The table lists the calculated density and lattice parameter a of 12 crystals of the CsCl type, obtained at the SevenNet-l3i5 level with SevenNet. No calculation was needed for the mean atomic mass, which followed from each formula.

```
crystal  mean atomic mass (u)  density (g/cm³)   a (Å)
TiAg                    77.87             7.38  3.2719
ScZn                    55.17             4.87  3.3497
YAl                     57.94             4.10  3.6058
TiCu                    55.71             6.34  3.0794
CuIr                   127.88            16.12  2.9756
HfCu                   121.02            11.87  3.2355
CsCl                    84.18             3.73  4.2174
CoSn                    88.82             9.39  3.1551
ScCu                    54.25             5.22  3.2557
TiAu                   122.42            11.54  3.2786
SiSn                    73.40             5.71  3.4954
MnNi                    56.82             7.60  2.9174
```

Among these crystals, CuIr had the highest density, at 16.12 g/cm³, and CsCl the lowest, at 3.73 g/cm³. Crystals with a higher density mostly had a smaller lattice parameter a.

One exception was TiAu compared with TiCu. Its density was higher, at 11.54 g/cm³ versus 6.34 g/cm³, but its lattice parameter a, at 3.2786 Å, was larger than the 3.0794 Å of TiCu. The expected order also failed to hold for HfCu and MnNi. It was HfCu that had the higher density, 11.87 g/cm³ against 7.60 g/cm³, but the lattice parameter a of HfCu was larger, 3.2355 Å against 2.9174 Å for MnNi. Along the series TiCu 6.34 g/cm³, TiAg 7.38 g/cm³, TiAu 11.54 g/cm³, in which one element moved down a group of the periodic table, the density rose at every step.